# Formation energy and minimum direct gap: results for crystals of four elements

Below are 8 crystals of four elements with their formation energy and minimum direct gap. We computed them with PBEsol, using GPAW 26.7.0.

```
crystal     structure  formation energy (eV/atom)  minimum direct gap (eV)
Al8Sb6AsP        Amm2                       -0.19                      0.7
Cd3HgSeS3          Pm                       -0.52                      0.4
Na2CdSnS4       I-42m                       -0.78                      2.0
KAgH2O2            Pm                       -0.89                      1.1
TaNb2AsO10        P-4                       -2.31                      3.1
Mg2ZrSnO6        I4/m                       -2.35                      2.2
HfTiPb2O6       Fm-3m                       -2.43                      2.4
Mg3ZnSi2O8       R-3m                       -2.60                      3.6
```

Crystals with a larger minimum direct gap mostly have a lower formation energy. Compare Al8Sb6AsP and Cd3HgSeS3. Al8Sb6AsP has a larger minimum direct gap (0.7 eV, against 0.4 eV for Cd3HgSeS3), but a higher formation energy (-0.19 eV/atom, against -0.52 eV/atom).

Some of these crystals exist only on paper. The calculations do not show whether they can all be made.